For 9 copper interstitials, I calculated the defect formation energy and maximum gap near the Fermi level with PBE, using VASP. The values are collected below.

```
crystal    crystal structure                             defect  defect formation energy (eV)  max. gap near the Fermi level (eV)
Bi2SeO2               I4/mmm  Cu interstitial, cell of 26 atoms                          1.58                                0.49
NaLaSeO                  R3m  Cu interstitial, cell of 29 atoms                          2.21                                1.51
AlH3                    Pnnm  Cu interstitial, cell of 49 atoms                          2.45                                2.30
ZnS              zinc blende  Cu interstitial, cell of 33 atoms                          2.92                                1.72
ScAlIn4N6                 Cm  Cu interstitial, cell of 37 atoms                          2.92                                0.61
MgZnO2                  P3m1  Cu interstitial, cell of 37 atoms                          3.88                                1.27
LaYNb2O8                  C2  Cu interstitial, cell of 25 atoms                          3.95                                1.95
NaCl               rock salt  Cu interstitial, cell of 33 atoms                          3.98                                2.46
ZnSiN2                   R3m  Cu interstitial, cell of 29 atoms                          4.93                                0.42
```

The largest maximum gap near the Fermi level in the table belongs to the Cu interstitial in NaCl (2.46 eV), and the smallest to the Cu interstitial in ZnSiN2 (0.42 eV). Within this table, knowing the maximum gap near the Fermi level of a crystal tells one little about its defect formation energy.

These are neutral defects. Their energies correspond to atoms being exchanged with the pure elements.